## Crystals of space group R3m: formation energy, density and volume per atom

The table lists the formation energy, density and volume per atom of 13 crystals of space group R3m, as calculated with PW91 in SIESTA. The column of mean atomic mass is taken from the formulae and does not depend on the calculations.

```
crystal	formation energy (eV/atom)	density (g/cm³)	volume per atom (Å³)	mean atomic mass (u)
ZnInTlO4	-1.2912	7.44	14.31	64.1
ZnGaTlO4	-1.4328	7.42	12.90	57.6
CdHg4S5	-0.5207	6.85	26.04	107.5
HgCdTe2	-0.3238	6.46	36.49	142.1
CdHgSeS	-0.5319	6.37	27.62	106.0
Ga3In2N5	-0.3344	6.19	13.65	50.9
K2TaNbO6	-2.7381	5.67	13.13	44.8
Ga3In2As5	-0.2961	5.10	26.47	81.3
Mg2Zn2CdO5	-1.8552	4.67	13.23	37.2
Mg2Zn2SnO5	-1.8046	4.62	13.60	37.8
AlCuO2	-1.6661	4.42	11.51	30.6
Ga3In2P5	-0.3217	4.21	23.42	59.4
Mg4CdS5	-1.3930	2.56	24.04	37.0
```

Among the crystals listed, HgCdTe2 has the largest volume per atom, at 36.49 Å³, and AlCuO2 the smallest, at 11.51 Å³. A general tendency is observed for the mean atomic mass and the volume per atom to rise together. An exception is formed by ZnGaTlO4 and Mg4CdS5: ZnGaTlO4 has the higher mean atomic mass (57.6 u against 37.0 u), yet its volume per atom is smaller (12.90 Å³ against 24.04 Å³). Mg2Zn2CdO5 and Mg4CdS5 have nearly the same mean atomic mass (37.2 u and 37.0 u), but clearly different values of volume per atom (13.23 Å³ and 24.04 Å³).

Volumes calculated with PW91 are usually slightly larger than measured ones, and densities are accordingly slightly too low.